For 12 crystals that contain selenium I calculated the density and volume per atom with PBEsol, running the calculations in Quantum ESPRESSO. The table lists the results. Unlike the other columns, the mean atomic mass needs no calculation beyond the formula.

| crystal | structure | density (g/cm³) | volume per atom (Å³) | mean atomic mass (u) |
|---|---|---|---|---|
| PbSe | rock salt | 8.384 | 28.34 | 143 |
| ZnPb2SeS2 | I-4m2 | 5.947 | 28.99 | 104 |
| ZnCdTeSe | P3m1 | 5.684 | 28.07 | 96 |
| MgHg2SeS2 | P3m1 | 6.145 | 25.61 | 95 |
| HfTiSe4 | P2_1/m | 7.151 | 20.99 | 90 |
| BeCdTeSe | P3m1 | 5.450 | 24.98 | 82 |
| Ge2Sn2Se3S | R-3m | 5.861 | 23.08 | 81 |
| GaCuSe2 | P4/mmm | 6.824 | 17.72 | 73 |
| Y4SeS3 | Pm-3m | 5.245 | 21.00 | 66 |
| Zn4Se3S | P-43m | 5.140 | 21.42 | 66 |
| CaZn2SeS2 | P3m1 | 3.695 | 23.51 | 52 |
| Ca4SeO3 | Pm-3m | 3.495 | 17.06 | 36 |

I see a tendency for crystals with a higher mean atomic mass to have a higher density too, with some exceptions. Against this tendency, the density of ZnCdTeSe (5.684 g/cm³) is lower than that of GaCuSe2 (6.824 g/cm³), although ZnCdTeSe has a higher mean atomic mass (96 u against 73 u). ZnCdTeSe has heavier atoms than GaCuSe2 and is still the less dense of the two. This follows from the volumes per atom, 28.07 Å³ for ZnCdTeSe and 17.72 Å³ for GaCuSe2: density is mean atomic mass over volume per atom, and the volume difference outweighs the mass difference. Whether each of these crystals can be made is not something these calculations can tell. A few exist only on paper.